Calculations with optB88-vdW in CP2K yield the elastic constant C13 and mean nearest-neighbour distance of 10 crystals that contain tin, which the table collects.

```
crystal             C13 (GPa)  mean nearest-neighbour distance (Å)
PtSnS4 (P-3m1)          22.42                                2.522
ReSnS4 (P-6m2)          11.96                                2.531
WSnSe2S2 (P3m1)         15.32                                2.575
HfSnS4 (P-3m1)          12.52                                2.587
HfSnSe4 (P-3m1)         11.65                                2.726
Sn3Se5S (P3m1)          17.56                                2.756
SnSe2 (CdI2 type)       17.83                                2.782
InSnPBr (R3m)           21.33                                2.892
GeSn2Te2Se (P-3m1)      30.19                                3.079
SnIBr (P3m1)            10.89                                3.127
```

In this table, the elastic constant C13 and the mean nearest-neighbour distance are not related in any clear way. No crystal here exceeds GeSn2Te2Se in elastic constant C13, and none falls below SnIBr.